The table lists the minimum optical phonon frequency and band gap of 10 crystals that contain sodium. All values were calculated with PBE in Quantum ESPRESSO 7.5.

| crystal | structure | min. optical phonon at Γ (cm⁻¹) | band gap (eV) |
|---|---|---|---|
| KNaNbBiO6 | Pmmm | -249.3 | 0.00 |
| NaAu3O2 | P-3m1 | -65.3 | 1.33 |
| NaH2N | Fddd | -29.8 | 1.88 |
| RbNaHI | P4mm | 33.6 | 3.30 |
| Na2InAgP2 | P-4m2 | 38.2 | 0.00 |
| NaTiTlF6 | F-43m | 58.9 | 3.77 |
| NaSrP | P-62m | 85.6 | 1.25 |
| NaGe2 | CdI2 type | 104.6 | 0.00 |
| NaNO2 | Imm2 | 119.6 | 2.48 |
| Na2Te | antifluorite | 130.2 | 2.02 |

Knowing the band gap of a crystal in this table says little about its minimum optical phonon frequency.

A known tendency of PBE is to give band gaps below the measured ones. A structure with an imaginary phonon frequency is not stable in its present form. In the table, such frequencies appear as negative values.